**Crystals that contain selenium: volume per atom, band gap and formation energy**

This table covers volume per atom, band gap and formation energy for 14 crystals that contain selenium. The numbers come from calculations. They were run in ABINIT with PBE+D3(BJ). The mean atomic mass is not a calculated result. It follows from the formula.

| crystal | structure | mean atomic mass (u) | volume per atom (Å³) | band gap (eV) | formation energy (eV/atom) |
|---|---|---|---|---|---|
| Al4SeS3 | P-3m1 | 35 | 22.2 | 1.270 | -0.856 |
| Al4SeS3 | P-6m2 | 35 | 22.2 | 1.273 | -0.856 |
| Al2SeS | P-3m1 | 41 | 23.0 | 1.210 | -0.782 |
| Ga2SeS | P-3m1 | 63 | 23.1 | 1.206 | -0.637 |
| Ga3InSe2S2 | P3m1 | 68 | 24.2 | 0.938 | -0.596 |
| Ga4TeSe2S | P3m1 | 75 | 25.1 | 0.336 | -0.503 |
| Al4Te2SeS | P3m1 | 59 | 26.6 | 0.916 | -0.481 |
| SnSeS | P3m1 | 77 | 24.0 | 0.742 | -0.442 |
| AlGa3Te2SeS | P3m1 | 75 | 26.6 | 0.600 | -0.427 |
| Ga4Te2SeS | P3m1 | 81 | 26.5 | 0.479 | -0.427 |
| CdPbSeS | P-6m2 | 108 | 32.4 | 0.000 | -0.354 |
| SnSeS | Cc | 77 | 28.2 | 1.121 | -0.352 |
| SnSeS | I2_12_12_1 | 77 | 28.3 | 1.272 | -0.350 |
| Bi2TeSe2 | R-3m | 141 | 29.9 | 0.535 | -0.315 |

Group the crystals by whether they contain aluminium. The 5 that do average 24.1 Å³ in volume per atom. The others average 26.9 Å³. The formation energy and the volume per atom tend to rise together. A higher formation energy usually comes with a larger volume per atom. Some crystals may not follow. An exception is SnSeS (P3m1) compared with Ga4TeSe2S. Its formation energy is higher: -0.442 eV/atom versus -0.503 eV/atom. Its volume per atom is smaller: 24.0 Å³ versus 25.1 Å³. A further exception follows. For SnSeS (I2_12_12_1), the formation energy is -0.350 eV/atom. For CdPbSeS, it is -0.354 eV/atom. So SnSeS (I2_12_12_1) has the higher formation energy. But the volume per atom of SnSeS (I2_12_12_1) is smaller, at 28.3 Å³ against 32.4 Å³ for CdPbSeS.